# Computed formation energy and volume per atom of selected crystals of four elements

Values of formation energy and volume per atom were computed with PET-MAD-S 1.6 in UPET 0.3.1 for 17 crystals of four elements. They are listed below. The column of mean atomic mass is derived from the formula of each crystal rather than calculated.

| crystal | formation energy (eV/atom) | volume per atom (Å³) | mean atomic mass (u) |
|---|---|---|---|
| Ti2CuAuSi4 (P-4m2) | −0.37 | 14.41 | 59 |
| ZnCuAgPt (Pmm2) | −0.13 | 14.49 | 108 |
| ZrTiSi3Ge (C2) | −0.47 | 15.78 | 49 |
| ScTaInC (P-6m2) | −0.58 | 16.64 | 88 |
| ZrHf2PC (R3m) | −0.93 | 17.33 | 98 |
| SrAlS2F (P4/mmm) | −2.37 | 17.67 | 40 |
| La2Pd3IrGe4 (P4mm) | −0.90 | 19.27 | 108 |
| AlGa2BAs4 (Pm) | −0.29 | 20.27 | 60 |
| Al2Ga4SbP5 (Pm) | −0.47 | 21.66 | 51 |
| ReMoTe2S2 (Imm2) | −0.58 | 21.86 | 100 |
| Zr2HfTiS8 (C222) | −1.62 | 22.89 | 55 |
| Lu4Cu4Se7S (Imm2) | −1.16 | 24.94 | 96 |
| Si4Ge4Sn3Pb (P1) | 0.13 | 25.84 | 81 |
| PbSb2P2I2 (R3m) | 0.08 | 29.30 | 109 |
| K2CaIN (P4/mmm) | −0.74 | 30.24 | 52 |
| Pb10Te3Se3S4 (Amm2) | −0.61 | 30.26 | 141 |
| CsPbIBr2 (Pmmm) | −1.47 | 44.70 | 125 |

With 0.13 eV/atom, Si4Ge4Sn3Pb has the highest formation energy in the table, while SrAlS2F has the lowest, −2.37 eV/atom. The values show no clear connection between volume per atom and formation energy. Separating the 5 crystals that contain sulfur from the others gives mean formation energies of −1.27 eV/atom and −0.51 eV/atom, respectively. ZrHf2PC and SrAlS2F differ little in volume per atom (17.33 Å³ against 17.67 Å³) but clearly in formation energy (−0.93 eV/atom against −2.37 eV/atom).